We report the mean nearest-neighbour distance and band gap of 8 crystals that contain scandium, calculated at the AM05 level with VASP 6.6.1. The mean atomic mass is not a calculated result but follows directly from the formula. Calculations with AM05 typically underestimate band gaps compared with measurement. The calculations say nothing about whether each of these crystals can be made, and a few are so far only on paper.

| crystal | mean nearest-neighbour distance (Å) | band gap (eV) | mean atomic mass (u) |
|---|---|---|---|
| ScTaPb2O6 (Fm-3m) | 2.1651 | 2.57 | 74 |
| ScAl4BN6 (P3m1) | 1.8244 | 2.36 | 21 |
| ScH2F (P4/mmm) | 1.9610 | 2.06 | 16 |
| ScCuS2 (I-42d) | 2.3354 | 1.13 | 43 |
| Sc2GaN3 (Cmc2_1) | 2.0014 | 0.93 | 34 |
| Y2ScInN4 (P2/m) | 2.3287 | 0.71 | 49 |
| Sc3Al3Ga2Ni (P-62m) | 2.6027 | 0.00 | 46 |
| ScCu (CsCl type) | 2.7866 | 0.00 | 54 |

Crystals with a larger mean nearest-neighbour distance tend to have a smaller band gap. An exception appears for ScTaPb2O6 and ScH2F, where ScTaPb2O6 has the larger mean nearest-neighbour distance (2.1651 Å against 1.9610 Å) but a larger band gap (2.57 eV against 2.06 eV).